# Crystals of space group Cm: band gap, effective electron mass and mean nearest-neighbour distance

I calculated the band gap, effective electron mass and mean nearest-neighbour distance of 8 crystals of space group Cm with PBEsol in VASP, and the table below lists the results.

| crystal | band gap (eV) | electron mass (mₑ) | mean nearest-neighbour distance (Å) |
|---|---|---|---|
| Cd6Te2Se3S | 0.4 | 0.052 | 2.6210 |
| AlGa4BP6 | 0.5 | 0.341 | 2.2247 |
| Al2GaIn5N8 | 0.5 | 0.091 | 1.9989 |
| Zn4Be2Te3Se3 | 1.3 | 0.152 | 2.3944 |
| ScAlGa3InN6 | 1.7 | 0.204 | 1.9491 |
| MgAl4SnN6 | 2.3 | 0.278 | 1.9135 |
| LaAl2Bi5O12 | 2.5 | 0.571 | 2.0247 |
| ZrTiSnPb3O9 | 2.5 | 0.358 | 2.0670 |

On the whole the effective electron mass goes up with the band gap, with some exceptions. One exception is ScAlGa3InN6: its band gap is larger than that of AlGa4BP6 (1.7 eV against 0.5 eV), yet its effective electron mass is smaller (0.204 mₑ against 0.341 mₑ).